# Films that contain gold: mean nearest-neighbour distance, density of states near the Fermi level and work function

This exercise uses 6 films that contain gold. Their mean nearest-neighbour distance, density of states near the Fermi level and work function come from calculations with r2SCAN in GPAW 26.7.0.

```
crystal         crystal structure                     film  mean nearest-neighbour distance (Å)  DOS within 0.2 eV of the Fermi level (states/eV per atom)  work function (eV)
AgAu2Pd2(0001)                  –  12 Å, Pd at the surface                               2.8434                                                       0.52               5.192
Al2Au(111)           antifluorite                   13.9 Å                               2.5817                                                       0.42               4.360
Ga2Au(111)           antifluorite                    7.0 Å                               2.6180                                                       0.39               4.262
AgAu2(0001)             CdI2 type                   21.1 Å                               2.9043                                                       0.27               4.991
Ag3Au2(0001)                    –  12 Å, Ag at the surface                               2.8789                                                       0.28               4.625
Ag5Au4(110)                I4/mmm                   12.2 Å                               2.8862                                                       0.28               4.662
```

AgAu2Pd2(0001) has the highest density of states near the Fermi level in the table, 0.52 states/eV per atom. The lowest density of states near the Fermi level belongs to AgAu2(0001), with 0.27 states/eV per atom. Sort the crystals by mean nearest-neighbour distance. The density of states near the Fermi level then mostly falls. So a larger mean nearest-neighbour distance tends to mean a lower density of states near the Fermi level. AgAu2Pd2(0001) has a larger mean nearest-neighbour distance than Al2Au(111) (2.8434 Å against 2.5817 Å). Yet its density of states near the Fermi level is higher: 0.52 states/eV per atom against 0.42 states/eV per atom.